For 10 crystals that contain tungsten, the volume per atom, formation energy and density of states near the Fermi level given below were obtained from r2SCAN+D3(BJ) calculations performed with the unnamed code.

| crystal | volume per atom (Å³) | formation energy (eV/atom) | DOS within 0.2 eV of the Fermi level (states/eV per atom) |
|---|---|---|---|
| PtWTe2S2 (P-6m2) | 21.994 | 0.03 | 0.5 |
| PtWTe2Se2 (P3m1) | 23.370 | −0.12 | 0.5 |
| ZrWTe2S2 (P-6m2) | 23.846 | −0.89 | 0.5 |
| TaWMoS6 (P3m1) | 18.285 | −1.10 | 0.3 |
| HfWS4 (P-6m2) | 19.870 | −1.24 | 0.2 |
| AgWO3 (cubic perovskite) | 11.753 | −1.62 | 0.2 |
| RbWO3 (cubic perovskite) | 12.416 | −2.27 | 0.2 |
| NaTiWO4 (P3m1) | 10.720 | −2.29 | 0.3 |
| KWO3 (cubic perovskite) | 12.001 | −2.37 | 0.2 |
| WSiO4 (Cmmm) | 9.272 | −2.42 | 0.2 |

The highest formation energy in the table is that of PtWTe2S2, at 0.03 eV/atom, whereas WSiO4, at −2.42 eV/atom, has the lowest. There is a tendency for the formation energy to increase along with the volume per atom: crystals with a larger volume per atom mostly have a higher formation energy. An exception is ZrWTe2S2: its volume per atom (23.846 Å³) is larger than that of PtWTe2S2 (21.994 Å³), yet its formation energy (−0.89 eV/atom) is lower than that of PtWTe2S2 (0.03 eV/atom). Those 3 crystals that contain tellurium show a mean formation energy of −0.33 eV/atom, whereas the others show −1.90 eV/atom.